The table lists the minimum direct gaps of 12 crystals of three elements, calculated with PBEsol in FLEUR MaX-R8.1. The mean atomic mass follows from the formula alone and was not calculated.

| crystal | minimum direct gap (eV) | mean atomic mass (u) |
|---|---|---|
| Ca3SbP (Pmm2) | 0.35 | 54.6 |
| Mg6AsP3 (R-3m) | 0.62 | 31.4 |
| MoTe2O9 (P-3m1) | 0.69 | 41.3 |
| BaCu2O2 (I4_1/amd) | 1.27 | 59.3 |
| Sr2PI (R-3m) | 1.54 | 83.3 |
| NaNbO2 (P6_3/mmc) | 1.66 | 37.0 |
| MgSnN2 (R-3m) | 2.11 | 42.8 |
| ZrTiO4 (I-4m2) | 2.53 | 33.8 |
| NaTaO3 (P4/mbm) | 2.69 | 50.4 |
| RbYO2 (R-3m) | 3.74 | 51.6 |
| CsSrI3 (Cm) | 3.88 | 120.2 |
| Li4BrCl3 (C2/m) | 5.49 | 26.8 |

The table reveals no consistent connection between mean atomic mass and minimum direct gap. The 3 crystals that contain phosphorus have a mean minimum direct gap of 0.84 eV, the others one of 2.67 eV. The minimum direct gap ranges from 0.35 eV for Ca3SbP to 5.49 eV for Li4BrCl3.